For 12 crystals that contain sulfur, the density, minimum optical phonon frequency, maximum zone-centre phonon frequency without LO shift and mean nearest-neighbour distance given here were computed at the PET-OMat-S level using UPET.

| crystal | structure | density (g/cm³) | min. optical phonon at Γ (cm⁻¹) | max. phonon at Γ, no LO shift (cm⁻¹) | mean nearest-neighbour distance (Å) |
|---|---|---|---|---|---|
| Pb5Se4S | R-3m | 7.813 | 24.8 | 196.04 | 3.08 |
| ZnSnS2 | R-3m | 4.997 | -82.6 | 241.71 | 2.68 |
| Mn2SeS | P3m1 | 3.776 | 60.9 | 267.43 | 2.47 |
| Cd5Hg3SeS7 | R3m | 5.661 | 16.6 | 275.74 | 2.59 |
| TiNiBi2S6 | R3 | 5.505 | 58.2 | 333.78 | 2.46 |
| MgAl2S4 | spinel | 2.554 | 130.8 | 413.23 | 2.43 |
| ZnBe3SeS3 | R3m | 3.348 | 70.3 | 604.51 | 2.17 |
| Be4CdTeS4 | R3m | 3.728 | 29.1 | 611.84 | 2.19 |
| Li2Cr3SO8 | R-3m | 3.770 | -229.8 | 636.12 | 1.88 |
| Ta2SN | Amm2 | 11.939 | -35.5 | 654.04 | 2.18 |
| Ti4CS | I-4m2 | 4.241 | 121.4 | 663.38 | 2.15 |
| CoSO4 | Cmcm | 3.718 | 120.8 | 1151.98 | 1.58 |

A higher maximum zone-centre phonon frequency without LO shift usually goes with a smaller mean nearest-neighbour distance in this table. Cd5Hg3SeS7 and Mn2SeS run counter to this tendency. Cd5Hg3SeS7 has the higher maximum zone-centre phonon frequency without LO shift of the two, 275.74 cm⁻¹ against 267.43 cm⁻¹, but a larger mean nearest-neighbour distance, 2.59 Å against 2.47 Å.

Negative entries in the phonon frequency table should be read as imaginary frequencies, and they indicate that the structure is not stable in this form. Not every crystal considered here is necessarily one that can be made, and calculations of this kind do not settle the question. Some exist only on paper.